Table of shear modulus and minimum optical phonon frequency for crystals that contain indium

Here are 12 crystals that contain indium with their shear modulus and minimum optical phonon frequency, calculated with SevenNet-0 using SevenNet.

```
crystal      structure  shear modulus (GPa)  min. optical phonon at Γ (cm⁻¹)
GaInSb2           P3m1                 12.5                             41.3
Al4InN5            R3m                 87.1                             83.5
GaInP2           P-4m2                 28.1                             86.1
AlInS3             R-3                 16.4                             44.2
AlGaInN3          I4mm                 71.7                             87.9
ScAlGaInSe6         Cm                 11.4                             46.3
In3SbO6             R3                 41.5                            108.2
AlInO3              Cc                 37.6                             92.5
ScInCu2O4         C2/m                 32.1                             59.3
In3TlN4           P3m1                 42.1                             45.6
AlGaIn2Sb4        P3m1                 13.2                             29.1
In4Pt            Im-3m                  8.2                            -29.4
```

Crystals with a higher shear modulus mostly have a higher minimum optical phonon frequency as well, though not in every case. Against this, In3TlN4 has a higher shear modulus than GaInP2 (42.1 GPa against 28.1 GPa), while its minimum optical phonon frequency is lower: 45.6 cm⁻¹ against 86.1 cm⁻¹.

The table lists phonon frequencies, with imaginary ones written as negative numbers. A negative value therefore tells us the structure is unstable in this form.